For each of 15 crystals that contain scandium, the file records the volume per atom, shear modulus and Poisson's ratio as calculated with LDA using Quantum ESPRESSO.

```
crystal                volume per atom (Å³)  shear modulus (GPa)  Poisson's ratio
ScZr2B6 (R-3m)                         9.80                  241            0.129
Sc2ZrB6 (R-3m)                         9.70                  229            0.124
ScAlGa2N4 (Cmmm)                       9.35                  161            0.232
YSc2InN4 (Pmm2)                       12.01                  131            0.235
ScAlIn2N4 (Cmmm)                      10.94                  124            0.260
ScAlO3 (R3c)                           9.49                  108            0.272
ScPt2 (cubic Laves)                   16.65                   99            0.303
ScNiAs (half-Heusler)                 15.45                   80            0.261
ScPd3 (Cu3Au type)                    14.88                   78            0.319
ScS (rock salt)                       16.55                   63            0.277
ScAlCu2 (Heusler)                     13.83                   58            0.307
ScGaNi2 (Heusler)                     12.76                   57            0.343
Sc3Au2Pt (P-3m1)                      17.76                   41            0.366
ScCd (CsCl type)                      20.24                   37            0.312
Sc3AlPb (Pm-3m)                       24.79                   32            0.253
```

The values of Poisson's ratio span from 0.124 (Sc2ZrB6) up to 0.366 (Sc3Au2Pt). There is a broad tendency for a higher Poisson's ratio to go with a lower shear modulus. One counter-example is ScPd3, whose Poisson's ratio of 0.319 is higher than the 0.253 of Sc3AlPb. Even so, its shear modulus is higher, at 78 GPa compared with 32 GPa. These calculations do not show whether all of these crystals can be made, and some of them exist only on paper.